## Mean nearest-neighbour distance, density and minimum direct gap of crystals that contain zirconium from calculation

The mean nearest-neighbour distance, density and minimum direct gap in this table belong to 14 crystals that contain zirconium and result from calculations with PBEsol in Quantum ESPRESSO. The mean atomic mass is not a result of the calculations. It follows directly from the formula.

| crystal | structure | mean nearest-neighbour distance (Å) | mean atomic mass (u) | density (g/cm³) | minimum direct gap (eV) |
|---|---|---|---|---|---|
| ZrGe3O8 | Pmmm | 1.9136 | 36.43 | 5.8 | 1.1 |
| Ba2Zr6BCl17 | I4/m | 2.5289 | 55.21 | 3.7 | 1.1 |
| ZrSnO3 | cubic perovskite | 2.2348 | 51.59 | 6.1 | 1.7 |
| ZrSiS4 | I4_1/amd | 2.2075 | 41.26 | 3.3 | 1.7 |
| ZrTiPb2O6 | Fm-3m | 2.1417 | 64.95 | 8.3 | 2.4 |
| ZrTi3O8 | Cm | 1.9270 | 30.23 | 4.2 | 2.6 |
| Zr3N2O3 | Cmcm | 2.0963 | 43.71 | 5.1 | 2.9 |
| ZrTi3O8 | Pm | 1.8549 | 30.23 | 2.9 | 3.2 |
| Ba3Zr2O7 | I4/mmm | 2.2524 | 58.87 | 6.2 | 3.2 |
| ZrSiO4 | P4/nbm | 1.7575 | 30.55 | 5.2 | 3.5 |
| BaSrZr2O6 | Imm2 | 2.1912 | 50.34 | 5.9 | 3.6 |
| ZrO2 | rutile | 2.0977 | 41.07 | 5.4 | 3.6 |
| ZrHfO4 | Pmmn | 2.0702 | 55.62 | 8.4 | 4.2 |
| ZrO2 | P3_121 | 1.9545 | 41.07 | 2.7 | 4.8 |

Of all entries, Ba2Zr6BCl17 shows the largest mean nearest-neighbour distance (2.5289 Å) and ZrSiO4 the smallest (1.7575 Å). Sort the table by mean atomic mass, and the mean nearest-neighbour distance mostly increases along with it. ZrHfO4 and ZrSiS4 go against the tendency. The mean atomic mass of ZrHfO4 is higher (55.62 u, compared with 41.26 u), and still its mean nearest-neighbour distance is smaller: 2.0702 Å compared with 2.2075 Å.